Density of states near the Fermi level, formation energy and mean nearest-neighbour distance of crystals of two elements

The table below lists the density of states near the Fermi level, formation energy and mean nearest-neighbour distance of 13 crystals of two elements, all calculated with r2SCAN in VASP.

```
crystal              DOS within 0.2 eV of the Fermi level (states/eV per atom)  formation energy (eV/atom)  mean nearest-neighbour distance (Å)
VPd (P4/mmm)                                                              0.89                       -0.19                                 2.67
Ge5Pb3 (C222)                                                             0.45                        0.30                                 2.75
TiNi2 (cubic Laves)                                                       1.19                       -0.35                                 2.49
IrRu (WC type)                                                            0.91                       -0.02                                 2.68
Th2In (I4/mcm)                                                            0.97                       -0.29                                 3.23
YTe (rock salt)                                                           0.56                       -1.53                                 3.08
LaC6 (Pm-3m)                                                              0.34                        1.85                                 1.56
Cu3Pb (I4/mmm)                                                            0.27                        0.26                                 2.76
AuPt (R-3m)                                                               0.53                        0.03                                 2.83
Al4Ag3 (Amm2)                                                             0.28                        0.06                                 2.69
ReW3 (Immm)                                                               0.58                        0.03                                 2.72
LaGe3 (Cu3Au type)                                                        0.56                       -0.39                                 3.14
La2P (I4/mmm)                                                             1.19                       -1.12                                 3.11
```

Now compare formation energy with density of states near the Fermi level. On the whole, the crystals with a higher formation energy are the ones whose density of states near the Fermi level is lower. A departure from this is found for Th2In and YTe. Although the formation energy of Th2In is higher (-0.29 eV/atom versus -1.53 eV/atom), its density of states near the Fermi level is higher (0.97 states/eV per atom versus 0.56 states/eV per atom). The highest formation energy in the table belongs to LaC6 (1.85 eV/atom). The lowest belongs to YTe (-1.53 eV/atom).